### Crystals of space group Cmmm and their calculated volume per atom and Fermi velocity

The volume per atom and Fermi velocity of 8 crystals of space group Cmmm, calculated at the r2SCAN level with VASP, are listed in the table.

```
crystal  volume per atom (Å³)  mean Fermi velocity (×10⁵ m/s)
AuSn                     21.9                          12.221
NiIr                     12.9                           3.244
NbRe3                    15.5                           5.463
IrW                      15.1                           4.128
NbW                      16.8                           7.205
TiAl3                    15.9                           4.953
Ti2AlCu                  15.1                           3.200
Al3Ag                    16.3                          10.819
```

A higher Fermi velocity is generally accompanied by a larger volume per atom, although the trend is not strict. This tendency is not followed by NiIr and Ti2AlCu. Although the Fermi velocity of NiIr is higher (3.244 ×10⁵ m/s against 3.200 ×10⁵ m/s), its volume per atom of 12.9 Å³ is smaller than the 15.1 Å³ of Ti2AlCu. The volumes per atom range from 12.9 Å³ for NiIr to 21.9 Å³ for AuSn.